The table below lists the density of states near the Fermi level and work function of 11 films that contain nickel, all calculated with PBE in Quantum ESPRESSO. Before these calculations were made, each structure was relaxed using PBEsol.

<table>
<tr><th>crystal</th><th>crystal structure</th><th>film</th><th>DOS within 0.2 eV of the Fermi level (states/eV per atom)</th><th>work function (eV)</th></tr>
<tr><td>Fe3Ni(111)</td><td>–</td><td>8 Å, Fe at the surface</td><td>1.146</td><td>5.0</td></tr>
<tr><td>NiSi(100)</td><td>Pnma</td><td>10.3 Å</td><td>0.386</td><td>4.8</td></tr>
<tr><td>NiAs2(100)</td><td>Pnnm</td><td>7.1 Å</td><td>0.494</td><td>4.8</td></tr>
<tr><td>Ni3Te4I2(10-10)</td><td>–</td><td>10 Å, I at the surface</td><td>0.458</td><td>4.8</td></tr>
<tr><td>AlNi(110)</td><td>CsCl type</td><td>18.2 Å</td><td>0.469</td><td>4.7</td></tr>
<tr><td>BeGaFe2Ni2Si2(110)</td><td>–</td><td>8 Å, Ga at the surface</td><td>0.520</td><td>4.6</td></tr>
<tr><td>Al3Ni2Cu(010)</td><td>Cmmm</td><td>18.4 Å</td><td>0.339</td><td>4.6</td></tr>
<tr><td>NiPdSiGe(100)</td><td>Pmn2_1</td><td>6.9 Å</td><td>0.417</td><td>4.6</td></tr>
<tr><td>Fe2Ni3(100)</td><td>–</td><td>7 Å, Fe at the surface</td><td>1.028</td><td>4.3</td></tr>
<tr><td>BaNi2As2(001)</td><td>C2/m</td><td>11.7 Å</td><td>0.677</td><td>4.2</td></tr>
<tr><td>Zr2TiNi3(010)</td><td>–</td><td>15 Å, Ti at the surface</td><td>1.010</td><td>4.0</td></tr>
</table>

Knowing the work function of a crystal in this table tells us little about its density of states near the Fermi level. The work function is largest for Fe3Ni(111) (5.0 eV) and smallest for Zr2TiNi3(010) (4.0 eV).